For 8 crystals of three elements, minimum direct gaps were calculated with PBE, using VASP 6.6.1. The results are tabulated below. All structures were relaxed with PBEsol before these calculations. Unlike the other columns, mean atomic mass is fixed by the formula.

```
crystal,structure,minimum direct gap (eV),mean atomic mass (u)
CsP4F13,I-4,4.752,28.0
ZrGe2O6,C222,4.167,36.9
La4Y2O9,R3,4.128,58.5
PbTiO3,I4/m,2.222,60.6
GaAlAs2,R3m,0.839,61.6
CsYO2,P6_3/mmc,3.099,63.5
HfSO,P2_13,3.563,75.5
IrSbTe,Pca2_1,0.838,147.2
```

Minimum direct gap is largest for CsP4F13, at 4.752 eV, and smallest for IrSbTe, at 0.838 eV. In most pairs of crystals, the one with the larger minimum direct gap has the lower mean atomic mass. HfSO and PbTiO3 go against this tendency. HfSO has the larger minimum direct gap (3.563 eV against 2.222 eV), yet its mean atomic mass is higher: 75.5 u against 60.6 u. GaAlAs2 (0.839 eV) and IrSbTe (0.838 eV) are close in minimum direct gap, yet their mean atomic mass is 61.6 u and 147.2 u. Mean minimum direct gap: 3.436 eV for the 5 crystals that contain oxygen, 2.143 eV for the rest.